Calculations with PBEsol, run in PySCF, provide the maximum atomic spin moments of the 10 crystals of two elements listed below. All calculations start from geometries that had been relaxed with PBE. The column for mean atomic mass follows from the formula of each crystal and does not depend on the calculations.

| crystal | structure | mean atomic mass (u) | max. spin moment of an atom (μB) |
|---|---|---|---|
| MnSi | P2_13 | 42 | 1.13 |
| TiCo | CsCl type | 53 | 0.00 |
| MnGa4 | Im-3m | 67 | 1.50 |
| Gd2O3 | P-3m1 | 72 | 7.01 |
| PrZn5 | P6/mmm | 78 | 2.42 |
| TbN | rock salt | 86 | 6.31 |
| MnW | Cmmm | 119 | 1.76 |
| EuTe | rock salt | 140 | 7.03 |
| DyEr | WC type | 165 | 5.66 |
| GdTl3 | Cu3Au type | 193 | 7.19 |

The maximum atomic spin moment ranges from 0.00 μB for TiCo to 7.19 μB for GdTl3. A larger maximum atomic spin moment is usually accompanied by a higher mean atomic mass in this table. Not every pair follows the trend. Gd2O3, whose maximum atomic spin moment is larger than that of MnW (7.01 μB versus 1.76 μB), has a mean atomic mass of 72 u, which is lower than the 119 u found for MnW. Gd2O3 and EuTe have nearly the same maximum atomic spin moment, 7.01 μB and 7.03 μB, yet their mean atomic masses differ clearly, at 72 u and 140 u. A mean maximum atomic spin moment of 1.46 μB is found for the 3 entries that contain manganese, against 5.09 μB for the rest of the table.